## Crystals that contain aluminium: effective hole mass and minimum direct gap

We look at 10 crystals that contain aluminium. The table gives their effective hole mass and minimum direct gap. The values were calculated in CP2K with PBE+D4. The crystal structures were relaxed beforehand with PBEsol. Note the mean atomic mass column. It is taken from the formula, not from the calculations. The calculations say nothing about whether each crystal can actually be made. Some of them exist only on paper.

```
crystal             hole mass (mₑ)  minimum direct gap (eV)  mean atomic mass (u)
AlGa4As5 (I-4)                0.10                     0.68                    68
Al2AsP (Cm)                   0.30                     1.80                    40
Al5Ga2InAs6P2 (Pm)            0.32                     1.29                    56
AlGa2N3 (P6_3mc)              0.57                     2.51                    35
AlIn3P4 (R3m)                 0.19                     1.06                    62
LiAlF4 (Cmmm)                 3.24                     7.58                    18
Al3InN4 (P3m1)                0.71                     1.45                    31
Al5As3P2 (Imm2)               0.29                     1.53                    42
BaAlPO3F2 (P-62c)             3.40                     0.56                    35
BaAlAsO3F2 (P-62c)            5.33                     2.58                    41
```

The effective hole mass ranges from 0.10 mₑ for AlGa4As5 to 5.33 mₑ for BaAlAsO3F2. Crystals with a higher mean atomic mass mostly have a smaller effective hole mass. The trend has exceptions. One is BaAlAsO3F2. Its mean atomic mass is 41 u, above the 31 u of Al3InN4. But its effective hole mass, 5.33 mₑ, is larger than the 0.71 mₑ of Al3InN4.